# Maximum atomic spin moment and maximum gap near the Fermi level for a set of point defects in crystals that contain yttrium

The maximum atomic spin moment and maximum gap near the Fermi level in this table were calculated for 13 point defects in crystals that contain yttrium with PBE. The calculations were run in VASP. The calculations start from structures that had been relaxed beforehand with PBEsol.

<table>
<tr><th>crystal</th><th>crystal structure</th><th>defect</th><th>max. spin moment of an atom (μB)</th><th>max. gap near the Fermi level (eV)</th></tr>
<tr><td>Y2TaNbO8</td><td>C2</td><td>far pair of N dopants, cell of 24 atoms</td><td>0.49</td><td>2.25</td></tr>
<tr><td>Y2SiGeO7</td><td>Cm</td><td>Y vacancy, cell of 32 atoms</td><td>0.46</td><td>3.95</td></tr>
<tr><td>YAlO3</td><td>Imma</td><td>Y vacancy, cell of 39 atoms</td><td>0.44</td><td>4.59</td></tr>
<tr><td>YNbO4</td><td>P2_1</td><td>Nb vacancy, cell of 23 atoms</td><td>0.42</td><td>2.10</td></tr>
<tr><td>LaYNb2O8</td><td>C2</td><td>Nb vacancy (site 2 of 2), cell of 23 atoms</td><td>0.34</td><td>2.61</td></tr>
<tr><td>LaYAl2O6</td><td>R32</td><td>Pb-doped, cell of 40 atoms</td><td>0.27</td><td>2.07</td></tr>
<tr><td>Y2Si2O7</td><td>C2/m</td><td>Sb-doped, cell of 33 atoms</td><td>0.21</td><td>2.61</td></tr>
<tr><td>Y2O3</td><td>P-3m1</td><td>H interstitial, cell of 31 atoms</td><td>0.19</td><td>3.79</td></tr>
<tr><td>YGaO3</td><td>R32</td><td>Ga vacancy, cell of 39 atoms</td><td>0.17</td><td>3.37</td></tr>
<tr><td>LuYF6</td><td>P2/m</td><td>F vacancy (next to 3 F, 2 Lu and 1 Y), cell of 31 atoms</td><td>0.17</td><td>5.08</td></tr>
<tr><td>Y3ScO6</td><td>P3m1</td><td>Cl-doped, cell of 30 atoms</td><td>0.14</td><td>3.35</td></tr>
<tr><td>La5YO9</td><td>Cm</td><td>Li interstitial, cell of 31 atoms</td><td>0.07</td><td>3.22</td></tr>
<tr><td>YCuO2</td><td>R-3m</td><td>Mg-doped, cell of 28 atoms</td><td>0.06</td><td>1.78</td></tr>
</table>

In this table, the maximum gap near the Fermi level and the maximum atomic spin moment show no clear relation to each other. Among the 3 crystals that contain niobium, the maximum atomic spin moment averages 0.42 μB, while the others average 0.22 μB.